# Computed product of resistivity and mean free path, density of states near the Fermi level and Drude plasma energy of crystals that contain tin

The table covers 20 crystals that contain tin. Their product of resistivity and mean free path, density of states near the Fermi level and Drude plasma energy were not measured but calculated, using PBEsol as implemented in GPAW 26.7.0.

```
crystal      structure  resistivity × mean free path (×10⁻¹⁶ Ω m²)  DOS within 0.2 eV of the Fermi level (states/eV per atom)  Drude plasma energy (eV)
BaCuSn3           I4mm                                      22.167                                                       0.27                      4.62
InAu2Sn          P-6m2                                      12.430                                                       0.30                      6.76
MgCuSn    half-Heusler                                      10.693                                                       0.34                      7.04
AuSn            P2_1/m                                       8.812                                                       0.41                      8.24
AuSn         NiAs type                                      10.759                                                       0.32                      7.42
Au2PdSn          P-6m2                                      10.278                                                       0.48                      6.45
LiAg2Sn        Heusler                                      11.873                                                       0.23                      7.11
InAuPdSn          P3m1                                       9.405                                                       0.50                      7.11
V2Sn            I4/mmm                                      12.583                                                       0.68                      3.87
AuSn         CsCl type                                       7.540                                                       0.42                      9.26
SiSn             I-4m2                                       7.704                                                       0.40                      9.39
Au2Sn           I4/mmm                                      11.779                                                       0.28                      7.29
AuSn2         fluorite                                       8.695                                                       0.53                      7.77
NiAuSnSb          P3m1                                      11.370                                                       0.42                      5.99
Ag3Sn            P-3m1                                       9.516                                                       0.29                      8.25
NiAuPdSn          P3m1                                      12.143                                                       0.51                      4.73
Li2AgSn          F-43m                                      11.961                                                       0.26                      6.58
PtSn2         fluorite                                      13.923                                                       0.35                      5.88
LiPd2Sn        Heusler                                       8.130                                                       0.40                      7.45
Li2Sn     antifluorite                                      10.179                                                       0.65                      5.78
```

SiSn came out with the highest Drude plasma energy (9.39 eV), while V2Sn had the lowest (3.87 eV). A larger product of resistivity and mean free path tended to go with a lower Drude plasma energy in this table.

An example that did not follow was LiAg2Sn against Li2Sn. The product of resistivity and mean free path was 11.873 ×10⁻¹⁶ Ω m² for LiAg2Sn and 10.179 ×10⁻¹⁶ Ω m² for Li2Sn, yet the Drude plasma energy of LiAg2Sn (7.11 eV) was higher than that of Li2Sn (5.78 eV). The product of resistivity and mean free path was about the same for InAu2Sn (12.430 ×10⁻¹⁶ Ω m²) and V2Sn (12.583 ×10⁻¹⁶ Ω m²), while the Drude plasma energy was not: 6.76 eV for InAu2Sn, 3.87 eV for V2Sn.